**Computed electron affinity, minimum direct gap and ionisation energy for films with (11-20) faces**

The table below lists the electron affinity, minimum direct gap and ionisation energy of 15 films with (11-20) faces, calculated with revTPSS in VASP. The calculations start from structures previously relaxed with r2SCAN.

```
crystal	crystal structure	film	electron affinity (eV)	minimum direct gap (eV)	ionisation energy (eV)
Al5SbAs3P(11-20)	R3m	6.1 Å	5.02	0.19	5.2
Al4SbAsP2(11-20)	R3m	8.1 Å	4.24	1.28	5.2
InSb(11-20)	wurtzite	6.9 Å	4.20	1.16	5.0
AlInSbP(11-20)	R3m	8.5 Å	3.97	1.28	5.1
AgHF2(11-20)	R-3m	7.4 Å	3.91	2.05	5.9
Sn3Te2Se(11-20)	P-3m1	8.7 Å	3.87	0.78	4.6
AlP(11-20)	wurtzite	15.4 Å	3.79	1.93	5.7
CdSe(11-20)	wurtzite	4.3 Å	3.61	2.36	6.0
Sn3TeSe2(11-20)	P-3m1	4.4 Å	3.59	1.39	4.7
SnPb2Se3(11-20)	P-3m1	8.6 Å	3.48	1.08	4.4
MgHgTe2(11-20)	R3m	4.6 Å	3.41	2.12	5.5
LiBC(11-20)	P6_3/mmc	5.5 Å	3.21	0.89	4.1
MgSe(11-20)	wurtzite	10.6 Å	3.14	3.16	6.3
KNO3(11-20)	R3m	11.0 Å	2.75	3.33	6.1
MgScGaO4(11-20)	R3m	6.6 Å	2.43	3.37	5.8
```

At 6.3 eV, MgSe(11-20) has the highest ionisation energy in the table, and LiBC(11-20), at 4.1 eV, has the lowest. A higher ionisation energy tends to go with a larger minimum direct gap, although the relation is not strict. Against this tendency, the minimum direct gap of Al5SbAs3P(11-20) is smaller than that of Sn3TeSe2(11-20), 0.19 eV as opposed to 1.39 eV, even though Al5SbAs3P(11-20) has the higher ionisation energy of the two (5.2 eV as opposed to 4.7 eV). Averaged over the 3 crystals that contain tin, the ionisation energy is 4.6 eV. The remaining crystals give a mean of 5.5 eV.